# Calculated minimum direct gap, electron affinity, ionisation energy and layer spacing of sheets that contain iodine

The table below gives the minimum direct gap, electron affinity, ionisation energy and layer spacing of 7 sheets that contain iodine. I calculated all values with r2SCAN+rVV10 in VASP.

| crystal | form | minimum direct gap (eV) | electron affinity (eV) | ionisation energy (eV) | layer spacing (Å) |
|---|---|---|---|---|---|
| ZrIN | 2 layers | 2.16 | 4.437 | 5.42 | 10.56 |
| PbIF | 2 layers | 2.45 | 4.259 | 6.71 | 9.11 |
| CdI2 | 4 layers | 2.93 | 3.826 | 6.60 | 6.89 |
| PbI2 | 2 layers | 2.88 | 3.715 | 6.55 | 7.13 |
| GeI2 | 3 layers | 2.38 | 3.691 | 5.96 | 6.91 |
| TlI | 3 layers | 2.60 | 2.729 | 5.30 | 6.45 |
| Mg3ICl5 | 2 layers | 5.62 | 1.893 | 7.51 | 6.36 |

Of the crystals in the table, Mg3ICl5 has the largest minimum direct gap (5.62 eV) and ZrIN the smallest (2.16 eV). Crystals with a larger minimum direct gap mostly have a smaller layer spacing. The tendency does not hold for PbIF and GeI2. The minimum direct gap is 2.45 eV for PbIF and 2.38 eV for GeI2, so it is larger for PbIF, whereas the layer spacing of PbIF (9.11 Å) is larger than that of GeI2 (6.91 Å).